For 8 crystals of three elements, the table gives the densities of states near the Fermi level that GPAW yields at the PBE level. The structures come from a prior relaxation with LDA. The formula alone fixes the mean atomic mass, so the calculations do not affect it.

```
crystal	DOS within 0.2 eV of the Fermi level (states/eV per atom)	mean atomic mass (u)
In2Cu3Au3 (Amm2)	0.3	126.4
In2SbP (P3m1)	0.0	95.6
CdSiSb2 (P3m1)	0.4	96.0
VCoSe4 (Cmmm)	0.8	71.0
TaRuO4 (Cmmm)	0.6	57.7
Ga2SbP (R3m)	0.0	73.0
ZrTa2Fe (P4/mmm)	0.9	127.2
NaMoC3 (cubic perovskite)	0.7	31.0
```

In this table, the mean atomic mass and the density of states near the Fermi level show no clear relation. Despite a similar mean atomic mass, 95.6 u for In2SbP and 96.0 u for CdSiSb2, the two differ clearly in the density of states near the Fermi level: 0.0 states/eV per atom against 0.4 states/eV per atom.